## Minimum direct gaps for a set of crystals of space group C2 that contain sulfur

The table lists the minimum direct gaps of 17 crystals of space group C2 that contain sulfur, calculated with HSE06@PBE in GPAW. Before these calculations, the crystal structures were relaxed with PBE. The formula alone fixes the mean atomic mass, so it is not a result of the calculations.

```
crystal      mean atomic mass (u)  minimum direct gap (eV)
Ge6Te3Se2S                  84.05                      0.6
Pb6Te3Se2S                 151.33                      0.9
Ag6TeSBr2                   96.67                      1.3
Ag6TeSI2                   106.07                      1.4
Ag6TeSCl2                   87.78                      1.4
CdHgS2                      94.28                      1.5
AlInHgSe2S2                 80.64                      2.1
CdHg5S6                    108.98                      2.1
K6TaNbS16                   42.56                      2.1
ZnHg2S3                     93.79                      2.5
Si2SnS6                     40.80                      2.6
ZnGa4HgS8                   57.24                      2.6
Ge2Se3S                     69.04                      2.7
Na6TeSCl2                   36.85                      2.9
K2Hg3Ge2S8                  72.11                      3.0
SiGe3S8                     41.87                      3.1
CsRbGa2S4                   60.76                      3.9
```

Crystals with a higher mean atomic mass mostly have a smaller minimum direct gap. An exception: CdHg5S6 has a higher mean atomic mass than Ge6Te3Se2S (108.98 u against 84.05 u), and still its minimum direct gap of 2.1 eV is larger than that of Ge6Te3Se2S, 0.6 eV. Compare K2Hg3Ge2S8 with K6TaNbS16 as well. The mean atomic mass of K2Hg3Ge2S8 is higher (72.11 u versus 42.56 u), while its minimum direct gap is larger (3.0 eV versus 2.1 eV), which is another exception. Across Ag6TeSCl2 1.4 eV, Ag6TeSBr2 1.3 eV, Ag6TeSI2 1.4 eV, where one element moves down its group, the minimum direct gap shows no steady trend. At 3.9 eV, the minimum direct gap of CsRbGa2S4 is the largest. At 0.6 eV, that of Ge6Te3Se2S is the smallest.